We calculated density, volume per atom and minimum direct gap for 15 crystals of space group P-3m1. The method was optB88-vdW, and the program was SIESTA 5.4.2. The mean atomic mass comes directly from the formula, not from the calculations.

```
crystal    density (g/cm³)  mean atomic mass (u)  volume per atom (Å³)  minimum direct gap (eV)
K3NaS2O8             2.739                  23.7                  14.4                     5.48
Y2O3                 5.472                  45.2                  13.7                     4.52
LaScAl2O6            4.545                  33.4                  12.2                     3.90
ZrSiO4               2.192                  30.6                  23.1                     3.89
Sc2O3                4.104                  27.6                  11.2                     3.84
Mg2H2O3              2.678                  14.1                   8.7                     3.83
Mg2ZnO3              4.574                  27.0                   9.8                     3.13
SiGeO4               2.322                  27.5                  19.6                     3.05
K2PtF6               4.985                  43.0                  14.3                     2.37
CdZnS2               4.576                  60.5                  21.9                     1.23
Sc2Ge2S5             3.442                  43.9                  21.2                     1.16
Sc2Ge2Se5            4.815                  70.0                  24.1                     1.04
Sc2Ge2Te5            5.476                  97.0                  29.4                     0.78
Sb2S3                4.380                  67.9                  25.8                     0.38
SrCd2As2             5.845                  92.5                  26.3                     0.15
```

For the minimum direct gap, SrCd2As2 marks the low end of the table and K3NaS2O8 the high end. On the whole, the mean atomic mass drops as the minimum direct gap rises. Y2O3 and SiGeO4 go against the tendency. The minimum direct gap is larger for Y2O3, at 4.52 eV against 3.05 eV. Its mean atomic mass is still higher, at 45.2 u against 27.5 u. LaScAl2O6 and Mg2ZnO3 are another exception. LaScAl2O6 has the larger minimum direct gap, at 3.90 eV against 3.13 eV. Yet its mean atomic mass is higher, at 33.4 u against 27.0 u.